**Calculated net spin moment per atom and density of states near the Fermi level of films that contain manganese**

Calculations with r2SCAN+rVV10 in the unnamed code yielded the net spin moment per atom and density of states near the Fermi level of 7 films that contain manganese, which are listed below. All structures used here were relaxed beforehand with PBEsol.

```
crystal,crystal structure,film,net moment per atom (μB),DOS within 0.2 eV of the Fermi level (states/eV per atom)
LaMnAs(100),P4/nmm,10.0 Å,0.78,0.65
LaMnSi2(001),Cmcm,8.0 Å,0.73,0.53
ZrMn2(10-10),P6_3/mmc,4.2 Å,1.68,0.80
Mn3Sn(0001),P6_3/mmc,6.4 Å,2.45,0.90
MnCo2Si(110),Heusler,5.9 Å,1.36,0.53
MnPt3(111),Cu3Au type,4.5 Å,1.27,0.78
MgMnGe(100),P4/nmm,9.6 Å,1.06,0.49
```

- The density of states near the Fermi level tends to be higher where the net spin moment per atom is larger, although the trend is not strict.
- One departure from the trend involves MnCo2Si(110) and LaMnAs(100): MnCo2Si(110) has the larger net spin moment per atom of the two (1.36 μB versus 0.78 μB) but the lower density of states near the Fermi level (0.53 states/eV per atom versus 0.65 states/eV per atom).
- The highest density of states near the Fermi level in the table is that of Mn3Sn(0001), at 0.90 states/eV per atom, whereas MgMnGe(100), at 0.49 states/eV per atom, has the lowest.